### Values of maximum atomic spin moment and band gap on the k-point mesh for crystals that contain cadmium

Calculated maximum atomic spin moment and band gap on the k-point mesh are given here for 8 crystals that contain cadmium. The method is PBE+U, and the program is VASP. Gaps under 0.1 eV are given as zero.

| crystal | max. spin moment of an atom (μB) | gap on the k-point mesh (eV) |
|---|---|---|
| EuCdAu (Pnma) | 6.75 | 0.0 |
| Eu2Cd2Co12Ni3 (R-3m) | 6.72 | 0.0 |
| VMnCdO4 (Cmcm) | 4.54 | 1.3 |
| CdFeCuF6 (P-31c) | 4.30 | 0.1 |
| MgCdFeF6 (C2/c) | 3.78 | 2.1 |
| V4CdO8 (C2/m) | 1.87 | 0.9 |
| MgV2CdO7 (Ima2) | 0.00 | 1.7 |
| LiVCdO4 (P4_322) | 0.00 | 2.0 |

In most pairs of crystals, the one with the larger maximum atomic spin moment has the smaller band gap on the k-point mesh. One exception is MgCdFeF6. Its maximum atomic spin moment of 3.78 μB exceeds the 0.00 μB of MgV2CdO7. Its band gap on the k-point mesh, 2.1 eV, is nevertheless larger than the 1.7 eV of MgV2CdO7. Averaged over the 4 crystals that contain vanadium, the maximum atomic spin moment is 1.60 μB. Averaged over the others, it is 5.39 μB.

Some crystals in this set exist only on paper. Calculations of this kind cannot tell which ones can be made.